The following table summarises calculated net spin moment per atom and mean nearest-neighbour distance for 6 crystals that contain manganese, obtained with vdW-DF-C09 in SIESTA 5.4.2. The column for the mean atomic mass requires no calculation, as its values are determined by the chemical formula alone.

```
crystal     structure  net moment per atom (μB)  mean nearest-neighbour distance (Å)  mean atomic mass (u)
BaMnAsCl           Cm                     0.000                                 2.61                 75.66
VMnB2O6           R-3                     0.600                                 1.52                 22.35
MgMn2O4          Cmcm                     0.000                                 1.93                 28.31
Cs2MnTlCl6      Fm-3m                     0.400                                 2.69                 73.78
MnCo          WC type                     0.000                                 2.41                 56.94
Cs2MnTlH6       Fm-3m                     0.353                                 2.10                 53.12
```

The two ends of the range in mean nearest-neighbour distance are marked by Cs2MnTlCl6, with 2.69 Å, and by VMnB2O6, with 1.52 Å. The mean atomic mass and the mean nearest-neighbour distance broadly rise together. Where the mean atomic mass is higher, the mean nearest-neighbour distance is usually larger too. A counterexample is provided by BaMnAsCl, whose mean atomic mass of 75.66 u is higher than the 73.78 u of Cs2MnTlCl6, while its mean nearest-neighbour distance of 2.61 Å is smaller than that of Cs2MnTlCl6, which is 2.69 Å.